The 6 crystals of space group P6_3/mmc below are listed with their shear modulus, minimum optical phonon frequency and maximum zone-centre phonon frequency without LO shift, computed by PBE+D3(BJ) in GPAW 26.7.0.

| crystal | shear modulus (GPa) | min. optical phonon at Γ (cm⁻¹) | max. phonon at Γ, no LO shift (cm⁻¹) |
|---|---|---|---|
| MoS2 | 45.6 | 36 | 470 |
| WS2 | 49.6 | 30 | 440 |
| WSe2 | 45.5 | 27 | 307 |
| GaS | 21.4 | 23 | 369 |
| GaTe | 17.4 | 19 | 287 |
| GaSe | 19.0 | 19 | 310 |

The table shows a broad positive relation between shear modulus and minimum optical phonon frequency: a higher shear modulus usually accompanies a higher minimum optical phonon frequency. The trend does not hold for WS2 relative to MoS2: shear modulus 49.6 GPa against 45.6 GPa, minimum optical phonon frequency 30 cm⁻¹ against 36 cm⁻¹. The crystal with the higher shear modulus thus has the lower minimum optical phonon frequency.